**Table of effective electron mass, minimum direct gap, effective hole mass and volume per atom for crystals of space group Pm**

For 11 crystals of space group Pm, the effective electron mass, minimum direct gap, effective hole mass and volume per atom were calculated with r2SCAN in VASP. The results are listed in the table below.

| crystal | electron mass (mₑ) | minimum direct gap (eV) | hole mass (mₑ) | volume per atom (Å³) |
|---|---|---|---|---|
| Zn6WMoN8 | 1.5 | 2.860 | 1.402 | 12.2 |
| Si5SnN8 | 0.5 | 3.725 | 1.218 | 11.3 |
| Si3Ge2SnN8 | 0.4 | 3.060 | 1.395 | 12.0 |
| Y3AlN4 | 0.4 | 2.213 | 0.833 | 15.7 |
| YScAlN3 | 0.4 | 0.994 | 0.659 | 11.6 |
| Si2Ge3SnN8 | 0.3 | 2.783 | 1.442 | 12.3 |
| Al2GaInP4 | 0.3 | 1.844 | 0.400 | 21.6 |
| Mg7HgTe8 | 0.2 | 1.738 | 0.440 | 33.9 |
| Al3Ga2In3N8 | 0.2 | 1.550 | 0.532 | 12.5 |
| Zn2Cd2Se3S | 0.1 | 1.437 | 0.350 | 24.9 |
| Zn7HgTe8 | 0.1 | 1.272 | 0.237 | 29.4 |

Sorted by volume per atom, the crystals fall roughly into the reverse order by effective electron mass. A larger volume per atom usually comes with a smaller effective electron mass. The tendency does not hold for Zn6WMoN8 and YScAlN3. The volume per atom of Zn6WMoN8, 12.2 Å³, is larger than that of YScAlN3, 11.6 Å³, but its effective electron mass, 1.5 mₑ, is larger than the 0.4 mₑ of YScAlN3.